# Density of states near the Fermi level and work function for a set of films with (11-20) faces

Here we compare 12 films with (11-20) faces. For each one the table gives the density of states near the Fermi level and work function. The values come from LDA calculations in VASP. All structures are first relaxed with r2SCAN. Only then do we compute the values.

```
crystal         crystal structure    film  DOS within 0.2 eV of the Fermi level (states/eV per atom)  work function (eV)
ThAg2(11-20)               P6/mmm  12.0 Å                                                      1.019               4.048
ThPb(11-20)                  R-3m   8.7 Å                                                      0.844               3.468
CdSnAs2(11-20)               R-3m   6.0 Å                                                      0.810               4.741
Al3Ni2(11-20)               P-3m1   4.0 Å                                                      0.707               4.768
TaN(11-20)                WC type   8.8 Å                                                      0.522               4.671
ZrTiN2(11-20)               P-6m2   9.1 Å                                                      0.499               3.800
AgPtBi2(11-20)              P-3m1   8.9 Å                                                      0.499               4.601
ZrBeB(11-20)                P-6m2   8.5 Å                                                      0.490               3.965
Al3NiPt(11-20)               P3m1   6.2 Å                                                      0.390               4.866
Ca2N(11-20)                  R-3m   8.9 Å                                                      0.356               2.524
NbAlN2(11-20)                R-3m   4.3 Å                                                      0.342               4.189
MoSiC2(11-20)                P3m1   6.2 Å                                                      0.340               4.859
```

At the top of the density of states near the Fermi level scale stands ThAg2(11-20), with 1.019 states/eV per atom. At the bottom stands MoSiC2(11-20), with 0.340 states/eV per atom. In this table the work function and the density of states near the Fermi level show no clear relation. Group the crystals. Those that contain nitrogen (4 of them) average 0.430 states/eV per atom in density of states near the Fermi level. The remaining ones average 0.637 states/eV per atom. A similar work function does not mean a similar density of states near the Fermi level. Al3Ni2(11-20) has 4.768 eV and MoSiC2(11-20) has 4.859 eV, but the density of states near the Fermi level is 0.707 states/eV per atom for Al3Ni2(11-20) and 0.340 states/eV per atom for MoSiC2(11-20).